Table of transverse speed of sound and Young's modulus for crystals that contain antimony

Below you find the transverse speed of sound and Young's modulus of 19 crystals that contain antimony. None of these values were measured. They were calculated with SevenNet-l3i5 in SevenNet 0.13.0.

| crystal | transverse speed of sound (km/s) | Young's modulus (GPa) |
|---|---|---|
| AlGaSb2N4 (Pm) | 2.53 | 91.25 |
| SrSb2O6 (P-31m) | 2.91 | 114.21 |
| Ga2SbP (P-4m2) | 2.49 | 77.18 |
| CoAgSb4 (P2_1/c) | 1.44 | 44.81 |
| Zn3GaNi3Sb (Amm2) | 1.67 | 65.11 |
| SnSb2O6 (R3) | 1.67 | 40.05 |
| AlFe3Ni3Sb (Amm2) | 2.39 | 126.68 |
| Al3In5Sb5P3 (Pm) | 2.07 | 52.68 |
| GaIn3Sb4 (P-43m) | 1.58 | 35.50 |
| In2Ni6BiSb (Pmm2) | 1.53 | 61.44 |
| K2NaSbS4 (I-42m) | 1.15 | 9.62 |
| AlGa3In2Sb6 (Cm) | 1.75 | 40.91 |
| Ga5SbAs3P (R3m) | 2.41 | 74.81 |
| GaSb (zinc blende) | 1.77 | 41.39 |
| VSbSe4 (Imma) | 1.43 | 29.21 |
| In4Sb3P (P-4m2) | 1.73 | 41.86 |
| Ta6SnSb (Pm-3) | 1.93 | 149.07 |
| Ga2InSb3 (Cmc2_1) | 1.72 | 41.16 |
| Y4Ni3PtSb4 (P-43m) | 2.13 | 92.87 |

The transverse speed of sound is highest for SrSb2O6. Its value is 2.91 km/s. The transverse speed of sound is lowest for K2NaSbS4. Its value is 1.15 km/s. Now compare the Young's modulus with the transverse speed of sound. Crystals with a higher Young's modulus mostly have a higher transverse speed of sound as well. This is a tendency, not a strict rule.

Be careful with this trend. For In2Ni6BiSb, the Young's modulus is 61.44 GPa and the transverse speed of sound is 1.53 km/s. For AlGa3In2Sb6, the Young's modulus is 40.91 GPa and the transverse speed of sound is 1.75 km/s. Here the higher Young's modulus comes with a transverse speed of sound that is lower. The same kind of exception appears with Ta6SnSb and Ga2SbP. With 149.07 GPa, Ta6SnSb has the higher Young's modulus of the two, since Ga2SbP has 77.18 GPa. Its transverse speed of sound, however, is lower. It is 1.93 km/s for Ta6SnSb and 2.49 km/s for Ga2SbP.